Heat capacity at 300 K and entropy at 298 K of crystals that contain thallium

Using VASP at the PBEsol level, we have calculated the heat capacity at 300 K and entropy at 298 K of 12 crystals that contain thallium, and the table below sets them side by side. Only the mean atomic mass stands apart from the calculated values, because it is determined by the formula.

```
crystal             isobaric heat capacity at 300 K (J/(K·mol of atoms))  entropy at 298 K (J/(K·mol of atoms))  mean atomic mass (u)
TlCuSe2 (I-42d)                                                     24.2                                  42.87                   106
TlAgS (Pnma)                                                        24.4                                  50.52                   115
Y2Tl2TeS3 (Cm)                                                      24.6                                  42.16                   101
YTlTeS (C2/m)                                                       24.7                                  44.37                   113
YTlTe2 (R-3m)                                                       25.1                                  49.54                   137
Mg4TlAg3 (Im-3m)                                                    25.2                                  40.89                    78
YTl (CsCl type)                                                     25.7                                  49.38                   147
TlAgSe (Pnma)                                                       25.8                                  53.79                   130
LaTl3 (Cu3Au type)                                                  26.0                                  54.28                   188
LuTl3 (Cu3Au type)                                                  26.1                                  55.44                   197
TlI (rock salt)                                                     26.3                                  63.65                   166
CaTl3 (Cu3Au type)                                                  26.3                                  54.91                   163
```

The table suggests that the heat capacity at 300 K generally follows the entropy at 298 K: crystals whose entropy at 298 K is higher mostly have a heat capacity at 300 K that is higher too. The tendency does not hold for TlAgS and Mg4TlAg3. With a higher entropy at 298 K (50.52 J/(K·mol of atoms) against 40.89 J/(K·mol of atoms)), TlAgS still has a lower heat capacity at 300 K (24.4 J/(K·mol of atoms) against 25.2 J/(K·mol of atoms)).